Listed below are 6 crystals of three elements with their Fermi velocity and density of states near the Fermi level, all calculated in GPAW 26.7.0 with PBEsol+D3. Structural relaxation preceded these calculations and used r2SCAN.

\begin{tabular}{lrr}
\hline
crystal & mean Fermi velocity (×10⁵ m/s) & DOS within 0.2 eV of the Fermi level (states/eV per atom) \\
\hline
Cd2TeSe (R-3m) & 4.4 & 0.37 \\
GaCuAu2 (Heusler) & 11.9 & 0.28 \\
GaInSb2 (R-3m) & 8.8 & 0.59 \\
CuAu2Bi (Heusler) & 8.3 & 0.50 \\
CuAu2Sn (Heusler) & 9.1 & 0.27 \\
InCuAu2 (Heusler) & 13.2 & 0.27 \\
\hline
\end{tabular}

- Where the density of states near the Fermi level is higher, the Fermi velocity is usually lower.
- GaInSb2 runs against this: its density of states near the Fermi level is higher than that of Cd2TeSe (0.59 states/eV per atom against 0.37 states/eV per atom), yet its Fermi velocity is higher (8.8 ×10⁵ m/s against 4.4 ×10⁵ m/s).
- At 13.2 ×10⁵ m/s, the Fermi velocity of InCuAu2 is the highest in the table. That of Cd2TeSe, at 4.4 ×10⁵ m/s, is the lowest.